Computed density of states near the Fermi level and Fermi velocity of selected crystals that contain tungsten

The density of states near the Fermi level and Fermi velocity shown for the following 8 crystals that contain tungsten were obtained by calculation, with AM05 as the method and Elk 10.4.9 as the code. These calculations start from structures that had already been relaxed with PBEsol. Mean atomic masses are derived from the formulas and are not outputs of the calculations.

```
crystal  structure  mean atomic mass (u)  DOS within 0.2 eV of the Fermi level (states/eV per atom)  mean Fermi velocity (×10⁵ m/s)
HfW         P4/mmm                 181.2                                                      0.998                            4.83
PtWMo2      P4/mmm                 142.7                                                      0.807                            6.03
NbW         P4/mmm                 138.4                                                      0.636                            7.43
TaW         P4/mmm                 182.4                                                      0.712                            6.66
TiW         P4/mmm                 115.9                                                      1.263                            3.70
Ta2PtW      P4/mmm                 185.2                                                      0.788                            3.95
TaW      CsCl type                 182.4                                                      0.690                            7.08
AlRu2W     Heusler                 103.2                                                      1.135                            2.44
```

The density of states near the Fermi level ranges from 0.636 states/eV per atom for NbW to 1.263 states/eV per atom for TiW. As a rule, the density of states near the Fermi level is lower where the Fermi velocity is higher, though the trend is not strict. One exception is HfW. Its Fermi velocity of 4.83 ×10⁵ m/s is higher than the 3.95 ×10⁵ m/s of Ta2PtW, but its density of states near the Fermi level, 0.998 states/eV per atom, is higher than that of Ta2PtW, 0.788 states/eV per atom. The mean density of states near the Fermi level is 0.730 states/eV per atom among the 3 crystals that contain tantalum and 0.968 states/eV per atom among those that do not.